Calculated values of density and net spin moment per atom are tabulated for 7 crystals of space group P4/nmm. The method is PBEsol and the program VASP. Unlike the other columns, the mean atomic mass comes directly from the formula.

| crystal | density (g/cm³) | net moment per atom (μB) | mean atomic mass (u) |
|---|---|---|---|
| RbMnBi | 5.917 | 1.494 | 116.5 |
| EuZn2Ge2 | 7.528 | 1.374 | 85.6 |
| MnAgPtPb | 13.089 | 1.044 | 141.3 |
| CoNiPt4 | 18.267 | 0.673 | 149.7 |
| LaMnGe | 7.227 | 0.609 | 88.8 |
| Ca2FeClO3 | 3.743 | 0.594 | 31.3 |
| CaCeSbO | 5.779 | 0.249 | 79.5 |

Of all the entries, CoNiPt4 has the highest density, at 18.267 g/cm³. The lowest is that of Ca2FeClO3, at 3.743 g/cm³. On the whole, the density is higher where the mean atomic mass is higher. The tendency does not hold for RbMnBi and EuZn2Ge2. Although RbMnBi has the higher mean atomic mass of the two (116.5 u, 85.6 u), its density of 5.917 g/cm³ is lower than the 7.528 g/cm³ of EuZn2Ge2. RbMnBi has heavier atoms than EuZn2Ge2, yet it is less dense. The reason is the volume per atom, which is 32.7 Å³ for RbMnBi and only 18.9 Å³ for EuZn2Ge2.